# The calculated Young's modulus, bulk modulus and density of a set of crystals that contain ruthenium

For each of 16 crystals that contain ruthenium, the table gives the Young's modulus, bulk modulus and density, computed with PET-OMat-S using the UPET code.

| crystal | structure | Young's modulus (GPa) | bulk modulus (GPa) | density (g/cm³) |
|---|---|---|---|---|
| AgRu3 | Cu3Au type | 259.88 | 232.9 | 11.7 |
| Co3RhRu2 | P3m1 | 305.22 | 202.7 | 10.6 |
| NiPt2RuSi4 | Pm | 195.86 | 179.3 | 9.7 |
| NiCu3Ru | I4mm | 161.54 | 179.8 | 9.6 |
| Mn2PtRuP2 | Pmn2_1 | 140.25 | 132.4 | 9.5 |
| FeRuSb4 | P2/m | 161.61 | 102.2 | 8.4 |
| YZrCu2Ru2 | P3m1 | 76.64 | 128.6 | 8.4 |
| TiGaNiRu | P4mm | 202.95 | 175.8 | 8.4 |
| Ni2PdRuSi2Ge2 | Pm | 171.16 | 152.4 | 7.8 |
| Ru3MoSi4 | P-6m2 | 253.61 | 204.3 | 7.7 |
| Al5Co2Ru3 | Cmmm | 263.91 | 185.3 | 7.2 |
| Al3GaRu2 | C2 | 220.19 | 160.8 | 6.9 |
| Fe3RuSi4 | R3 | 297.37 | 209.1 | 6.8 |
| CrRuO3 | R3c | 173.94 | 201.8 | 6.3 |
| Sr3Ru2S7 | C2/m | 52.95 | 61.8 | 4.4 |
| TiRuS4 | Cmmm | 69.75 | 94.1 | 4.1 |

A higher bulk modulus tends to go with a higher Young's modulus in this table. The comparison of AgRu3 with Co3RhRu2 goes against the trend. With 232.9 GPa to 202.7 GPa, AgRu3 has the higher bulk modulus, but with 259.88 GPa to 305.22 GPa, its Young's modulus is the lower of the two. The bulk modulus of Co3RhRu2 (202.7 GPa) is close to that of CrRuO3 (201.8 GPa), but the Young's modulus is not: 305.22 GPa for Co3RhRu2, 173.94 GPa for CrRuO3. The bulk modulus spans the range from 61.8 GPa for Sr3Ru2S7 to 232.9 GPa for AgRu3.